## Crystals that contain lead: maximum lasting d-shell moment and maximum instantaneous d-shell moment

None of the values below were measured. The maximum lasting d-shell moment and maximum instantaneous d-shell moment of these 17 crystals that contain lead were calculated with PBEsol+DMFT in w2dynamics. These values rest on structures that had already been relaxed with a different method, r2SCAN. The calculations assume a paramagnet at 600 K. The column for mean atomic mass is the exception here: it is read off the formula, not computed.

```
crystal	structure	max. lasting moment of a d shell (μB)	mean atomic mass (u)	max. instantaneous moment of a d shell (μB)
TaFePb2O6	Pmm2	4.67	74.7	4.704
TaFePb2O6	P4/mmm	4.66	74.7	4.687
MnPbPF	P4/nmm	3.95	78.0	4.087
Mn3Pb	Cu3Au type	3.70	93.0	3.812
MnCo2Pb	Heusler	3.67	95.0	3.797
MnPbO2	Cmcm	3.65	73.5	3.778
Fe2PtPb	F-43m	2.73	128.5	2.865
FeCo2Pb	Heusler	2.68	95.2	2.832
Fe2CoPb	F-43m	2.61	94.5	2.784
Fe3Pb	P4mm	2.26	93.7	2.575
FePb	P6/mmm	2.11	131.5	2.485
FeSnPb	Ima2	2.07	127.3	2.466
NiPbO2	Cmcm	1.76	74.5	1.839
FeGePb	P4/mbm	1.69	111.9	2.283
RuPbO3	P6_3/mmc	1.30	71.3	2.021
InRuPb	Imma	0.14	141.0	1.467
In3Ru2Pb	Pmmm	0.10	125.6	1.456
```

As a rule, maximum lasting d-shell moment and maximum instantaneous d-shell moment rise together in this table. Not every pair fits. With a maximum lasting d-shell moment of 1.76 μB, NiPbO2 is ahead of FeGePb at 1.69 μB, but its maximum instantaneous d-shell moment of 1.839 μB is smaller than the 2.283 μB of FeGePb.

Calculations of this kind cannot tell whether all of these crystals can actually be made, and some of them exist only on paper.